Calculated effective electron mass, effective hole mass and band gap of crystals that contain zinc

We calculate the effective electron mass, effective hole mass and band gap of 6 crystals that contain zinc with TASK, using VASP, and collect the results in the table below. We relax the crystal structures with HSE06 before these calculations. The column for mean atomic mass comes from the formula alone.

```
crystal             electron mass (mₑ)  mean atomic mass (u)  hole mass (mₑ)  band gap (eV)
ZnAlGaSiAs4 (I-4)                0.350                  61.2            0.27           2.21
ZnAlNO (Pmc2_1)                  0.305                  30.6            1.00           3.35
MgZn2P2 (P-3m1)                  0.296                  43.4            0.36           1.66
MgZnSe2 (R3m)                    0.213                  61.9            0.50           3.26
ZnAlAsSe (R3m)                   0.186                  61.6            0.33           2.89
ZnGa2SiAs4 (I-42m)               0.168                  66.6            0.23           1.70
```

The table places ZnAlNO at one end of the band gap range, with 3.35 eV, and MgZn2P2 at the other, with 1.66 eV. Most crystals that have a larger band gap also show a larger effective hole mass. One departure is seen for ZnAlGaSiAs4, whose band gap of 2.21 eV is larger than the 1.66 eV of MgZn2P2, while its effective hole mass of 0.27 mₑ is smaller than the 0.36 mₑ of MgZn2P2.